Volume per atom, Young's modulus and longitudinal speed of sound of crystals that contain gallium

The table below lists the volume per atom, Young's modulus and longitudinal speed of sound of 12 crystals that contain gallium, all calculated with LDA in CP2K.

```
crystal               structure  volume per atom (Å³)  Young's modulus (GPa)  longitudinal speed of sound (km/s)
GaAs                  NiAs type                  18.5                   59.8                                4.16
AlGaIn2Sb2As2              Pmm2                  27.7                   74.3                                4.21
Al2GaInSb4                   Pm                  29.5                   74.5                                4.26
GaIn2SbP2                  P3m1                  25.8                   86.5                                4.61
GaAs                zinc blende                  22.2                  114.1                                4.99
AlGa2InS6                    R3                  18.3                   92.0                                5.76
Ga3InP4                   P-43m                  20.9                  122.2                                5.80
GaBSbP                     P3m1                  18.6                  168.9                                6.03
AlGaO3         cubic perovskite                   9.3                  201.5                                7.50
Zn2GaPN4                    I-4                  10.4                  278.7                                7.82
GaN                   rock salt                   9.3                  400.8                                7.85
Al3GaO6                      R3                   8.6                  360.9                                9.58
```

The highest longitudinal speed of sound in the table belongs to Al3GaO6 (9.58 km/s), the lowest to GaAs (NiAs type) (4.16 km/s). As a rule, though not always, a crystal with a higher longitudinal speed of sound also has a higher Young's modulus. An exception is found in AlGa2InS6 and GaAs (zinc blende), where the crystal with the higher longitudinal speed of sound, AlGa2InS6 (5.76 km/s against 4.99 km/s), has the lower Young's modulus, 92.0 GPa against 114.1 GPa. If we separate the 3 crystals that contain arsenic from the others, their mean longitudinal speed of sound is 4.45 km/s against 6.58 km/s.